Comparing carbon-doped crystals by substitution energy, distance to the site's neighbours and maximum gap near the Fermi level

This page gives calculated substitution energy, distance to the site's neighbours and maximum gap near the Fermi level for 15 carbon-doped crystals. The calculations were done in Quantum ESPRESSO at the PBE level.

| crystal | crystal structure | defect | substitution energy (eV) | mean distance to neighbours (Å) | max. gap near the Fermi level (eV) |
|---|---|---|---|---|---|
| Ca2NCl | P-3m1 | C-doped, cell of 36 atoms | 3.714 | 2.52 | 1.069 |
| Sc2InN3 | P-3m1 | C-doped, cell of 24 atoms | 3.248 | 2.30 | 0.852 |
| Sc3InN4 | Fmmm | C-doped, cell of 32 atoms | 3.510 | 2.29 | 0.497 |
| Sc4InN5 | C2/m | C-doped, cell of 30 atoms | 3.514 | 2.29 | 0.580 |
| ScAlN2 | R-3m | C-doped, cell of 28 atoms | 3.843 | 2.17 | 0.588 |
| ScAl2N3 | P-3m1 | C-doped, cell of 36 atoms | 4.526 | 2.14 | 1.937 |
| ScAl2InN4 | Pm | C-doped, cell of 32 atoms | 3.708 | 2.10 | 1.646 |
| Mg2SiGeN4 | Pc | C-doped, cell of 32 atoms | 3.493 | 2.06 | 2.289 |
| Zr3Ge3N8 | R3 | C-doped, cell of 28 atoms | 1.828 | 2.05 | 0.733 |
| GaN | Cmc2_1 | C-doped, +1.5% biaxial strain in the (11-20) plane, cell of 32 atoms | 3.293 | 1.98 | 1.452 |
| Hf3Si3N8 | R3 | C-doped, cell of 28 atoms | 3.071 | 1.92 | 1.563 |
| Ge3N4 | I-43d | C-doped, cell of 28 atoms | 2.054 | 1.92 | 0.875 |
| Si2N2O | Cmc2_1 | C-doped, cell of 30 atoms | 3.470 | 1.82 | 3.395 |
| Si3N4 | P6_3/m | C-doped, cell of 42 atoms | 3.299 | 1.82 | 2.660 |
| BN | wurtzite | C-doped, cell of 36 atoms | 4.232 | 1.58 | 4.697 |

The largest distance to the site's neighbours in the table belongs to C-doped Ca2NCl (2.52 Å), the smallest distance to the site's neighbours to C-doped BN (1.58 Å). On the whole, the distance to the site's neighbours and the maximum gap near the Fermi level move in opposite directions: a larger distance to the site's neighbours tends to come with a smaller maximum gap near the Fermi level. The trend breaks for C-doped ScAl2N3 and C-doped Ge3N4. C-doped ScAl2N3 has a distance to the site's neighbours of 2.14 Å and C-doped Ge3N4 one of 1.92 Å, yet the maximum gap near the Fermi level is 1.937 eV for C-doped ScAl2N3 and 0.875 eV for C-doped Ge3N4, so larger for C-doped ScAl2N3. Crystals that contain scandium (6 of them) have a mean distance to the site's neighbours of 2.21 Å, compared with 1.96 Å for the others. For the defect energies, atoms are exchanged with the pure elements, and the defects carry no charge.